We worked through 8 point defects in crystals that contain nitrogen in MACE 0.3.16, computing the substitution energy and change in volume per atom of each with MACE-MPA-0+D3(BJ), and the results went into the table below.

```
crystal     crystal structure                                                             defect  substitution energy (eV)  change in volume (%)
Al3B5N8                    Cm                                          C-doped, cell of 32 atoms                      3.52                  0.96
Si3N4                    P31c                                         Ce-doped, cell of 28 atoms                      2.67                  4.61
MgSiN2                 Pna2_1                                          V-doped, cell of 32 atoms                      1.92                  1.73
Sc2InN3                 P-3m1                                          S-doped, cell of 24 atoms                      1.40                  4.15
Al4Ga2P3N3               P3m1                                         Sn-doped, cell of 48 atoms                      1.37                  1.22
ZrNCl                    R-3m                                          O-doped, cell of 24 atoms                     -0.47                 -0.06
GaInN2                   P3m1  O-doped, +1% biaxial strain in the (0001) plane, cell of 36 atoms                     -2.73                  0.14
ZrCdN2                   R-3m                                          O-doped, cell of 28 atoms                     -3.11                 -0.23
```

As a tendency rather than a strict rule, the crystals with the higher substitution energies also had the larger changes in volume per atom. Take C-doped Al3B5N8 and S-doped Sc2InN3. C-doped Al3B5N8 had a higher substitution energy (3.52 eV vs. 1.40 eV) but a smaller change in volume per atom (0.96 % vs. 4.15 %), which went against the trend. The highest substitution energy in the table belonged to C-doped Al3B5N8 (3.52 eV), and the lowest substitution energy belonged to O-doped ZrCdN2 (-3.11 eV).

Each defect was neutral, and its energy counted atoms as exchanged with the pure elements.